Results for point defects in crystals that contain sodium: outward shift of the neighbours, defect formation energy and maximum shift of a host atom

The table lists outward shift of the neighbours, defect formation energy and maximum shift of a host atom for 14 point defects in crystals that contain sodium. All values were calculated with MACE-MPA-0+D3(BJ) in MACE.

| crystal | crystal structure | defect | mean outward shift of neighbours (Å) | defect formation energy (eV) | max. shift of a host atom (Å) |
|---|---|---|---|---|---|
| NaScO2 | R-3m | O vacancy, cell of 27 atoms | 0.100 | 7.789 | 0.102 |
| Na2O | antifluorite | O vacancy, cell of 47 atoms | 0.158 | 5.446 | 0.158 |
| Na2CO3 | C2/m | O vacancy (site 1 of 2), cell of 35 atoms | -0.261 | 5.006 | 0.477 |
| K2NaNb3O9 | P3m1 | O vacancy (site 3 of 3), cell of 29 atoms | 0.232 | 4.624 | 0.287 |
| Na2TaNbO6 | R3 | Na vacancy (site 2 of 2), cell of 39 atoms | 0.069 | 3.845 | 0.071 |
| NaLiTaNbO6 | R3 | Na vacancy, cell of 39 atoms | 0.043 | 3.745 | 0.077 |
| Na5ReO6 | C2/m | Na vacancy (site 2 of 3), cell of 35 atoms | 0.055 | 3.237 | 0.166 |
| NaSbTe2 | R-3m | Te-on-Na antisite, cell of 28 atoms | -0.021 | 1.893 | 0.058 |
| Na3BN2 | P2_1/c | Na vacancy (4-fold site), cell of 23 atoms | 0.123 | 1.343 | 0.435 |
| NaCdSb | Pnma | Cd-on-Na antisite, cell of 24 atoms | 0.002 | 1.342 | 0.121 |
| NaS | P-62m | S vacancy (site 2 of 2), cell of 35 atoms | -0.190 | 0.986 | 0.267 |
| Na3AgS2 | Ibam | S-on-Ag antisite, cell of 24 atoms | 0.172 | 0.512 | 0.309 |
| KNa5S6 | Amm2 | Na-on-S antisite (site 1 of 2), cell of 36 atoms | -1.501 | 0.109 | 1.503 |
| NaLaBiI | P4/mmm | I-on-Bi antisite, cell of 32 atoms | 0.101 | -1.412 | 0.116 |

The outward shift of the neighbours ranges from -1.501 Å for the Na-on-S antisite in KNa5S6 to 0.232 Å for the O vacancy in K2NaNb3O9. The outward shift of the neighbours does not follow the defect formation energy in any clear way in these data. Of the crystals listed, 3 contain sulfur. Their mean outward shift of the neighbours is -0.506 Å, against 0.055 Å for the others. All defects are neutral, and their energies refer to atoms exchanged with the pure elements.